The table below lists the formation energy and mean nearest-neighbour distance of 9 crystals that contain germanium, calculated with r2SCAN in VASP. The column for the mean atomic mass requires no calculation, as it is given by the formula of each crystal.

| crystal | mean atomic mass (u) | formation energy (eV/atom) | mean nearest-neighbour distance (Å) |
|---|---|---|---|
| Ge2PbTe3 (Immm) | 122.5 | −0.1349 | 3.0028 |
| LaAuGe (P6_3mc) | 136.2 | −0.9942 | 2.8017 |
| LaSiGe (I-4m2) | 79.9 | −0.7123 | 2.7060 |
| Cd2Ge2Te2SeS (Pmm2) | 92.0 | −0.3081 | 2.6658 |
| MoGe2 (I4/mmm) | 80.4 | −0.1030 | 2.6654 |
| MgGeAs2 (I-42d) | 61.7 | −0.3658 | 2.4823 |
| Hg2GeSnP4 (I-4) | 89.6 | 0.0039 | 2.4207 |
| GePb3C2 (P6_3mc) | 119.7 | 1.1345 | 2.3783 |
| Cd2Ge2Br3N3 (R3) | 65.2 | −0.1182 | 2.2019 |

In most cases, a crystal with a larger mean nearest-neighbour distance has a lower formation energy, though this should be read as a tendency rather than a strict rule. Ge2PbTe3 is one case that doesn't fit. Its mean nearest-neighbour distance of 3.0028 Å is larger than the 2.7060 Å of LaSiGe. Its formation energy of −0.1349 eV/atom is higher than the −0.7123 eV/atom of LaSiGe. In the table, Ge2PbTe3 has the largest mean nearest-neighbour distance and Cd2Ge2Br3N3 the smallest, with values of 3.0028 Å and 2.2019 Å respectively.